This table holds calculated values, not measured ones: the minimum direct gaps of 9 crystals of three elements, obtained with PBE0@PBE in GPAW. All structures come from an earlier relaxation with PBEsol. The mean atomic mass is not a result of the calculations. It follows from the formula.

```
crystal   structure  minimum direct gap (eV)  mean atomic mass (u)
Lu2AsN         P3m1                     2.31                109.72
Zn3Te2Se      I-4m2                     2.69                 88.39
K2SeBr6       Fm-3m                     3.70                 70.73
Ga4GeO8        C2/m                     4.84                 36.89
AlB3N4        P-4m2                     5.51                 14.43
Rb3NbO8       I-42m                     6.05                 39.78
ZrSiO4       I4_1/a                     7.27                 30.55
AlNO4          P2_1                     8.52                 17.50
MgSiO3          R-3                     8.70                 20.08
```

On the whole, the minimum direct gap is smaller where the mean atomic mass is higher, though not in every case. Compare ZrSiO4 with AlB3N4. Although ZrSiO4 has the higher mean atomic mass, 30.55 u against 14.43 u, its minimum direct gap of 7.27 eV is larger than that of AlB3N4, 5.51 eV. Averaged over the 5 crystals that contain oxygen, the minimum direct gap is 7.08 eV, compared with 3.55 eV for the remaining crystals. Of all the crystals here, MgSiO3 has the largest minimum direct gap (8.70 eV), while Lu2AsN has the smallest (2.31 eV).